Logged here are 8 crystals of three elements with their band gap, formation energy and volume per atom, computed at the r2SCAN+D3(BJ) level using the unnamed code. No calculation was needed for the mean atomic mass, which is fixed by the formula.

| crystal | mean atomic mass (u) | band gap (eV) | formation energy (eV/atom) | volume per atom (Å³) |
|---|---|---|---|---|
| AlGaO3 (Cm) | 28.9 | 4.042 | -2.7127 | 9.9 |
| Bi2IBr (C2/m) | 156.2 | 0.793 | -0.5895 | 38.5 |
| MoSn3S8 (P-6m2) | 59.0 | 0.000 | -0.4026 | 21.4 |
| YIn3O6 (Pc) | 52.9 | 2.507 | -2.3532 | 12.6 |
| TaMo3Se8 (Cm) | 91.7 | 0.000 | -0.7917 | 20.7 |
| HfWS4 (P-3m1) | 81.8 | 0.000 | -1.2346 | 19.9 |
| ZnGa2O4 (spinel) | 38.4 | 3.308 | -2.0448 | 10.2 |
| TaMo4Se10 (P1) | 90.3 | 0.000 | -0.7843 | 20.6 |

By and large, the volume per atom rises with the formation energy. Crystals whose formation energy is higher tend to have a volume per atom that is larger. Compare MoSn3S8 and Bi2IBr. Although MoSn3S8 has the higher formation energy (-0.4026 eV/atom, with -0.5895 eV/atom for Bi2IBr), its volume per atom is smaller, at 21.4 Å³ against 38.5 Å³. Mean formation energy: -2.3702 eV/atom for the 3 crystals that contain oxygen, -0.7605 eV/atom for all the others. The highest formation energy in the table belongs to MoSn3S8 (-0.4026 eV/atom), and the lowest to AlGaO3 (-2.7127 eV/atom).